# Calculated density of states near the Fermi level and Fermi velocity of crystals that contain copper

The density of states near the Fermi level and Fermi velocity shown here for 8 crystals that contain copper are calculated values. VASP 6.6.1 was used, with LAK as the method. The crystal structures had been relaxed with PBE before these calculations. The mean atomic mass is derived from the formula of each crystal rather than calculated.

| crystal | structure | mean atomic mass (u) | DOS within 0.2 eV of the Fermi level (states/eV per atom) | mean Fermi velocity (×10⁵ m/s) |
|---|---|---|---|---|
| Li2CuSn | Heusler | 49.0 | 0.274 | 10.94 |
| Cu2Au | CdI2 type | 108.0 | 0.277 | 11.47 |
| Al2Cu | Immm | 39.2 | 0.344 | 10.79 |
| MgCu3 | Cmmm | 53.7 | 0.289 | 9.77 |
| AlNiCu2 | Cmmm | 53.2 | 0.497 | 4.89 |
| LiCuSn2 | P-3m1 | 77.0 | 0.320 | 9.75 |
| CoCu | NiAs type | 61.2 | 0.422 | 5.87 |
| CoNiCu | P3m1 | 60.4 | 0.689 | 4.13 |

Among the listed crystals, the density of states near the Fermi level is highest for CoNiCu, at 0.689 states/eV per atom, and lowest for Li2CuSn, at 0.274 states/eV per atom. Crystals with a higher density of states near the Fermi level tend to have a lower Fermi velocity. An exception is found for Cu2Au and Li2CuSn: the density of states near the Fermi level of Cu2Au is higher (0.277 states/eV per atom against 0.274 states/eV per atom), yet its Fermi velocity is higher (11.47 ×10⁵ m/s against 10.94 ×10⁵ m/s).